For 10 crystals that contain titanium, the volume per atom, formation energy and density were computed with Quantum ESPRESSO 7.5 using PBEsol. The values are collected in the table below.

```
crystal             volume per atom (Å³)  formation energy (eV/atom)  density (g/cm³)
TiAl (WC type)                     16.20                       -0.26             3.84
Ca2TiNbO6 (P4/mmm)                 12.01                       -3.03             4.38
TiVSi2 (Pmmm)                      13.35                       -0.49             4.82
TiGeC2 (P3m1)                      12.41                        0.20             4.83
Ti2TaNbSi8 (Amm2)                  14.24                       -0.55             5.77
Ti3NbN4 (R-3m)                      9.60                       -1.78             6.33
HfTi2WO8 (P2)                      12.31                       -2.88             6.59
La2TiNiO6 (Fm-3m)                  11.63                       -2.86             6.86
Ti2CuMo (P4/mmm)                   14.67                       -0.15             7.22
HfTi2WO8 (Imm2)                    11.12                       -2.89             7.29
```

The formation energy ranges from -3.03 eV/atom for Ca2TiNbO6 to 0.20 eV/atom for TiGeC2. The table shows a general tendency for the volume per atom to rise with the formation energy, even if individual crystals depart from it. The tendency is not without exceptions. Thus Ti3NbN4 has a higher formation energy than Ca2TiNbO6 (-1.78 eV/atom against -3.03 eV/atom), yet its volume per atom is smaller: 9.60 Å³ compared with 12.01 Å³.